Results for crystals of space group R-3m: densities of states near the Fermi level

Listed below are the densities of states near the Fermi level of 13 crystals of space group R-3m. The numbers come from calculations with RPBE as the method and GPAW as the code. The structures used here had been relaxed beforehand with a different method, PBEsol. The mean atomic mass in the table is not a calculated result but follows directly from the formula.

| crystal | DOS within 0.2 eV of the Fermi level (states/eV per atom) | mean atomic mass (u) |
|---|---|---|
| NaNiO2 | 0.538 | 28.42 |
| TiMoC2 | 0.326 | 41.96 |
| VMoC2 | 0.553 | 42.73 |
| CrMoC2 | 0.498 | 42.99 |
| Zr2NO | 0.394 | 53.11 |
| GaInP2 | 0.525 | 61.62 |
| HfMoC2 | 0.313 | 74.62 |
| GaInAs2 | 0.539 | 83.60 |
| AuSbS2 | 0.283 | 95.71 |
| Ga2Te3 | 0.309 | 104.45 |
| GaInTe2 | 0.422 | 109.94 |
| CdSnTe2 | 0.240 | 121.58 |
| Zr2Ta3 | 1.629 | 145.06 |

The mean atomic mass and the density of states near the Fermi level show no clear relation in this table. In the density of states near the Fermi level column, the top value is found for Zr2Ta3 and the bottom value for CdSnTe2, 1.629 states/eV per atom and 0.240 states/eV per atom respectively.